Calculated maximum zone-centre phonon frequency without LO shift and Young's modulus of crystals of four elements

The maximum zone-centre phonon frequency without LO shift and Young's modulus of the 9 crystals of four elements in the following table are calculated values, obtained with EAM as implemented in LAMMPS. The column of mean atomic masses is taken from the formulas and does not come from the calculations. Whether every crystal listed here can be made is not something these calculations reveal, and some are known only as computed structures.

| crystal | max. phonon at Γ, no LO shift (cm⁻¹) | mean atomic mass (u) | Young's modulus (GPa) |
|---|---|---|---|
| FeNi4Pd2Pt (Pmm2) | 279.6 | 87.32 | 138.92 |
| Fe2Co3Cu2Pt7 (P4mm) | 243.7 | 127.22 | 164.36 |
| Fe2Ni6Pd3Pt (Pmm2) | 274.4 | 81.52 | 139.50 |
| FeNi2Pd2Pt (C2) | 262.0 | 96.86 | 149.81 |
| Fe2CoCu3Pt2 (Pmm2) | 273.9 | 93.93 | 124.72 |
| Fe2Ni8PdPt (Pm) | 298.0 | 73.56 | 167.14 |
| Fe3CoNiPd (Amm2) | 268.6 | 65.26 | 122.13 |
| CoNiPdPt (Cmmm) | 258.7 | 104.78 | 149.26 |
| Fe2CoNi8Pt (Amm2) | 311.8 | 69.60 | 186.48 |

The maximum zone-centre phonon frequency without LO shift and the mean atomic mass tend to move in opposite directions: where the maximum zone-centre phonon frequency without LO shift is higher, the mean atomic mass is mostly lower. The tendency does not hold for every pair. FeNi4Pd2Pt has the higher maximum zone-centre phonon frequency without LO shift (279.6 cm⁻¹ against 268.6 cm⁻¹ for Fe3CoNiPd), yet its mean atomic mass of 87.32 u is higher than that of Fe3CoNiPd, at 65.26 u.